This table holds minimum direct gap, lattice parameter a and density for 14 crystals with the rutile structure. The values come from WC calculations in GPAW. The column for mean atomic mass is derived from the formula alone.

| crystal | minimum direct gap (eV) | a (Å) | mean atomic mass (u) | density (g/cm³) |
|---|---|---|---|---|
| MgH2 | 4.46 | 4.468 | 8.8 | 1.456 |
| CaCl2 | 5.27 | 6.353 | 37.0 | 2.203 |
| MgCl2 | 4.57 | 5.919 | 31.7 | 2.433 |
| MgF2 | 6.97 | 4.631 | 20.8 | 3.153 |
| CaI2 | 3.23 | 7.330 | 98.0 | 3.940 |
| CdCl2 | 2.46 | 6.190 | 61.1 | 4.083 |
| SiO2 | 5.18 | 4.209 | 20.0 | 4.182 |
| TiO2 | 1.85 | 4.599 | 26.6 | 4.254 |
| FeF2 | 0.31 | 4.638 | 31.3 | 4.374 |
| PbCl2 | 2.99 | 6.705 | 92.7 | 4.705 |
| NiF2 | 1.26 | 4.630 | 32.2 | 4.927 |
| GeO2 | 1.40 | 4.436 | 34.9 | 6.100 |
| SnO2 | 0.99 | 4.762 | 50.2 | 6.883 |
| HfO2 | 3.83 | 4.838 | 70.2 | 9.289 |

Mean atomic mass and lattice parameter a mostly rise together here. Compare GeO2 and MgF2: the mean atomic mass is 34.9 u against 20.8 u, the lattice parameter a 4.436 Å against 4.631 Å, so GeO2 combines a higher mean atomic mass with a lattice parameter a that is smaller. Likewise, HfO2 has a higher mean atomic mass than CaCl2 (70.2 u against 37.0 u), while its lattice parameter a is smaller: 4.838 Å against 6.353 Å. The largest lattice parameter a belongs to CaI2, the smallest to SiO2. Mean lattice parameter a: 6.292 Å for the 4 crystals that contain chlorine, 4.854 Å for the rest. The lattice parameter a increases at every step of the series SiO2 4.209 Å, GeO2 4.436 Å, SnO2 4.762 Å, where one element moves down a group.